### Calculated density and volume per atom of crystals of three elements

The data set covers 15 crystals of three elements. Their density and volume per atom are computed values, from PBE calculations run in VASP 6.6.1. Unlike the other columns, the mean atomic mass comes straight from the composition and involves no calculation of the crystal. Users should expect the PBE volumes to be slightly larger than measured, and the densities therefore slightly too low.

```
crystal   structure  mean atomic mass (u)  density (g/cm³)  volume per atom (Å³)
NiCu2Sn       F-43m                  76.1            9.040                  14.0
Sc2BN3       I4/mmm                  23.8            3.646                  10.8
Na7InO4        P2/m                  28.3            2.149                  21.9
NbGaO4        I-4m2                  37.8            4.914                  12.8
HfSi5Ge6       P3m1                  62.9            4.505                  23.2
Co2SiGe        P2_1                  54.6            7.787                  11.7
GaIn2P3        Imm2                  65.4            4.439                  24.5
Mg3ZnO4       P-43m                  25.3            3.432                  12.2
Zn5HgO6        P3m1                  52.0            6.518                  13.2
LaMo6Se8        R-3                  89.8            6.984                  21.3
CuSbS2         C2/m                  62.4            5.357                  19.3
Al5InP6        P31m                  36.3            2.783                  21.7
MoSiGe         Cmmm                  65.6            7.514                  14.5
Ir4SiGe       P-6m2                 144.9           16.782                  14.3
Zr2TiN3        Immm                  45.4            6.628                  11.4
```

In most cases, the entries with a higher density are also those with a higher mean atomic mass. Zr2TiN3 and GaIn2P3 go against this tendency. The density of Zr2TiN3 is higher (6.628 g/cm³ compared with 4.439 g/cm³), but its mean atomic mass, at 45.4 u, is lower than the 65.4 u of GaIn2P3. Although the atoms of GaIn2P3 are heavier than those of Zr2TiN3, each occupies more space (24.5 Å³ against 11.4 Å³), and this is why GaIn2P3 has the lower density. Of the crystals listed, Na7InO4 has the lowest density (2.149 g/cm³) and Ir4SiGe the highest (16.782 g/cm³).